### Calculated energy above the bulk, mean nearest-neighbour distance and maximum atomic spin moment of sheets that contain chromium

For 9 sheets that contain chromium, the energy above the bulk, mean nearest-neighbour distance and maximum atomic spin moment were calculated with r2SCAN+rVV10 in the unnamed code. The values are collected in the following table.

```
crystal               form  energy above the bulk (J/m²)  mean nearest-neighbour distance (Å)  max. spin moment of an atom (μB)
CrTe2         single layer                         0.470                               2.7056                             2.931
VCrP2Se8          2 layers                         0.286                               2.2574                             2.877
CrSiTe3       single layer                         0.281                               2.5217                             3.196
CrClO             2 layers                         0.249                               2.0881                             2.436
MnCrAl2Cl4O4      2 layers                         0.248                               2.0269                             3.298
CrCuBr4       single layer                         0.244                               2.5357                             2.986
CrSBr         single layer                         0.241                               2.4273                             2.776
CrCl3             2 layers                         0.218                               2.3455                             2.701
CrBr2             4 layers                         0.216                               2.5375                             3.553
```

The values in the table reveal no clear connection between maximum atomic spin moment and energy above the bulk. The highest energy above the bulk in the table belongs to CrTe2 (0.470 J/m²), the lowest to CrBr2 (0.216 J/m²).